Calculated volume per atom, formation energy and net spin moment per atom for crystals that contain cobalt

Calculated volume per atom, formation energy and net spin moment per atom for 10 crystals that contain cobalt. Method PBE, program VASP. Note on mean atomic mass: derived from the formula only. Expect densities slightly below measured values, since PBE usually gives slightly larger volumes.

| crystal | structure | volume per atom (Å³) | mean atomic mass (u) | formation energy (eV/atom) | net moment per atom (μB) |
|---|---|---|---|---|---|
| Co2Ni2SiGe | P3m1 | 11.28 | 56.0 | -0.31 | 0.073 |
| Fe2CoNi | Pmmm | 11.32 | 57.3 | 0.00 | 1.840 |
| V2Mn2Co11Ge5 | R-3m | 11.83 | 61.2 | -0.21 | 0.967 |
| Co2NiMo | Pmm2 | 11.92 | 68.1 | 0.05 | 0.521 |
| Fe3CoNi5Pt3 | Pmm2 | 12.47 | 92.1 | -0.15 | 1.253 |
| Fe2Co3Ag3 | P4mm | 13.91 | 76.5 | 0.23 | 1.325 |
| Hf3CoPd2Si3 | P2_1/m | 15.65 | 99.1 | -0.93 | 0.000 |
| Zr2CoGe3Sn | Cmcm | 18.27 | 82.6 | -0.42 | 0.000 |
| Zr3Tl3Co2Rh | P-62c | 19.01 | 123.1 | -0.14 | 0.000 |
| LuCoSn4 | Cmmm | 22.85 | 118.1 | -0.26 | 0.000 |

Where the net spin moment per atom is larger, the formation energy is mostly higher too. Counterexample: net spin moment per atom of Co2Ni2SiGe is larger than that of Zr3Tl3Co2Rh (0.073 μB, 0.000 μB), yet the formation energy of Co2Ni2SiGe is lower (-0.31 eV/atom, -0.14 eV/atom). One more deviation concerns Fe3CoNi5Pt3 and Co2NiMo. Of the two, Fe3CoNi5Pt3 has the larger net spin moment per atom, 1.253 μB to 0.521 μB. Its formation energy (-0.15 eV/atom) is nevertheless lower than that of Co2NiMo (0.05 eV/atom). Mean net spin moment per atom: 1.473 μB for the 3 crystals that contain iron, 0.223 μB for the others.